Films with (311) faces: surface energy and density of states near the Fermi level

Calculated with PBEsol in FLEUR MaX-R8.1, the surface energy and density of states near the Fermi level of 6 films with (311) faces are collected in the table below.

```
crystal     crystal structure    film  surface energy (J/m²)  DOS within 0.2 eV of the Fermi level (states/eV per atom)
LaH2(311)            fluorite  10.1 Å                    1.3                                                       0.38
Ni(311)                   fcc  11.5 Å                    2.8                                                       1.67
Au(311)                   fcc  11.1 Å                    1.2                                                       0.32
Pd(311)                   fcc  10.5 Å                    2.0                                                       2.12
Al2Pt(311)       antifluorite  10.7 Å                    1.9                                                       0.47
Co(311)                   fcc  10.4 Å                    3.0                                                       1.10
```

With 3.0 J/m², Co(311) has the highest surface energy listed, while Au(311) has the lowest at 1.2 J/m². As a rule, a higher surface energy goes with a higher density of states near the Fermi level in this table, though not in every case. One exception is Co(311): its surface energy is higher than that of Pd(311) (3.0 J/m² against 2.0 J/m²), yet its density of states near the Fermi level is lower (1.10 states/eV per atom against 2.12 states/eV per atom).